### Point defects in crystals that contain zinc: distance to the site's neighbours, change in volume per atom and maximum gap near the Fermi level

We calculated the distance to the site's neighbours, change in volume per atom and maximum gap near the Fermi level of 7 point defects in crystals that contain zinc with PBE in VASP, and the results are listed below.

```json
[
  {"crystal": "Mg2ZnO3", "crystal structure": "P-3m1", "defect": "Bi-doped, cell of 24 atoms", "mean distance to neighbours (Å)": 2.367, "change in volume (%)": 8.8, "max. gap near the Fermi level (eV)": 2.076},
  {"crystal": "MgZnO2", "crystal structure": "P4/mmm", "defect": "10% In", "mean distance to neighbours (Å)": 2.202, "change in volume (%)": 3.1, "max. gap near the Fermi level (eV)": 1.156},
  {"crystal": "V2Zn3O8", "crystal structure": "Cmce", "defect": "Li-doped, cell of 26 atoms", "mean distance to neighbours (Å)": 2.181, "change in volume (%)": -0.7, "max. gap near the Fermi level (eV)": 2.785},
  {"crystal": "ZnSiN2", "crystal structure": "R3m", "defect": "In-doped, −1% biaxial strain in the (0001) plane, cell of 28 atoms", "mean distance to neighbours (Å)": 2.102, "change in volume (%)": 1.6, "max. gap near the Fermi level (eV)": 0.538},
  {"crystal": "ZnSnO3", "crystal structure": "C2/m", "defect": "Al-doped, cell of 30 atoms", "mean distance to neighbours (Å)": 1.989, "change in volume (%)": -2.9, "max. gap near the Fermi level (eV)": 0.936},
  {"crystal": "ZnS", "crystal structure": "zinc blende", "defect": "6.25% N", "mean distance to neighbours (Å)": 1.978, "change in volume (%)": -3.2, "max. gap near the Fermi level (eV)": 1.920},
  {"crystal": "ZnBeO2", "crystal structure": "Pmn2_1", "defect": "25% Ga, −2% biaxial strain in the (001) plane", "mean distance to neighbours (Å)": 1.945, "change in volume (%)": 1.4, "max. gap near the Fermi level (eV)": 1.905}
]
```

A larger change in volume per atom mostly goes with a larger distance to the site's neighbours here, although the trend is not strict. ZnBeO2 with 25% Ga goes against this: its change in volume per atom is larger than that of Al-doped ZnSnO3 (1.4 % against -2.9 %), yet its distance to the site's neighbours is smaller (1.945 Å against 1.989 Å). Of all the crystals in the table, Bi-doped Mg2ZnO3 has the largest change in volume per atom at 8.8 %, while ZnS with 6.25% N has the smallest change in volume per atom at -3.2 %.